# A look at distance to the site's neighbours, maximum gap near the Fermi level and change in volume per atom in phosphorus-doped crystals

What follows are the calculated distance to the site's neighbours, maximum gap near the Fermi level and change in volume per atom of 11 phosphorus-doped crystals. The method was LDA, and the program was GPAW.

```
crystal,crystal structure,defect,mean distance to neighbours (Å),max. gap near the Fermi level (eV),change in volume (%)
Cd2TeSe,P-4m2,"P-doped, cell of 32 atoms",2.452,0.4,-2.16
Si7Ge,Pmm2,"P-doped, cell of 32 atoms",2.321,0.3,-1.19
SiC,R-3m,"P-doped, cell of 28 atoms",1.835,0.2,-1.14
Zn4CdSe2S3,R3m,"P-doped, cell of 30 atoms",2.270,1.1,-1.02
CdSe,zinc blende,"P-doped, cell of 32 atoms",2.448,0.4,-0.93
Si2Ge,P3m1,"P-doped, cell of 36 atoms",2.319,0.4,-0.89
GeC7,P-43m,"P-doped, cell of 64 atoms",1.716,2.3,-0.78
Zn8SeS7,P3m1,"P-doped, cell of 48 atoms",2.262,1.6,0.01
Zn4SeS3,P3m1,"P-doped, cell of 32 atoms",2.269,1.6,0.03
Ta2O5,Cmmm,"P-doped, cell of 28 atoms",2.013,0.7,1.71
C,I4/mmm,"P-doped, cell of 32 atoms",1.709,1.8,4.17
```

Of all the crystals here, P-doped C has the largest change in volume per atom, at 4.17 %. P-doped Cd2TeSe has the smallest, at -2.16 %. As a rule, the maximum gap near the Fermi level is larger where the change in volume per atom is larger.

Compare P-doped Ta2O5 with P-doped GeC7. The change in volume per atom is 1.71 % for P-doped Ta2O5 and -0.78 % for P-doped GeC7. The maximum gap near the Fermi level is 0.7 eV for P-doped Ta2O5 and 2.3 eV for P-doped GeC7. So P-doped Ta2O5 has the larger change in volume per atom but the smaller maximum gap near the Fermi level. The mean change in volume per atom comes to -1.37 % for the 3 crystals that contain cadmium. It comes to 0.24 % for all the others.